My calculations with PW91 in ABINIT 10.8.3 gave the densities of states near the Fermi level of the 17 crystals that contain nitrogen shown in the table. Before these calculations, I had relaxed the crystal structures with PBEsol. I added the mean atomic mass for comparison. It is taken from the formula and is not an output of the calculations.

```
crystal	structure	DOS within 0.2 eV of the Fermi level (states/eV per atom)	mean atomic mass (u)
ScN	rock salt	0.022	29.48
TaWCN	Pmm2	0.083	97.70
Ga2AsN	P3m1	0.138	57.09
Zr2HfN3	P-3m1	0.303	67.16
ZrHfTiN3	P3m1	0.340	59.93
Ta2N	P-31m	0.348	125.30
HfVN2F2	Pm	0.385	49.24
ZrTiRuN3	P3m1	0.386	47.03
Nb2N	P-31m	0.388	66.61
TiN	rock salt	0.406	30.94
TaVN2	P3m1	0.412	64.98
NbMoN2	P-6m2	0.452	54.22
V2N	P-31m	0.537	38.63
NbMoN2	I4_1/amd	0.597	54.22
NbMoN2	P4/mmm	0.613	54.22
RuWCN	Pmm2	0.749	77.73
Cr2N	P-31m	0.997	39.33
```

As far as this table shows, the mean atomic mass does not follow the density of states near the Fermi level in any obvious way. For V2N 0.537 states/eV per atom, Nb2N 0.388 states/eV per atom, Ta2N 0.348 states/eV per atom, where only one element changes down a group, I found that the density of states near the Fermi level goes down with each step. At the top of the range for density of states near the Fermi level is Cr2N with 0.997 states/eV per atom, and at the bottom is ScN with 0.022 states/eV per atom.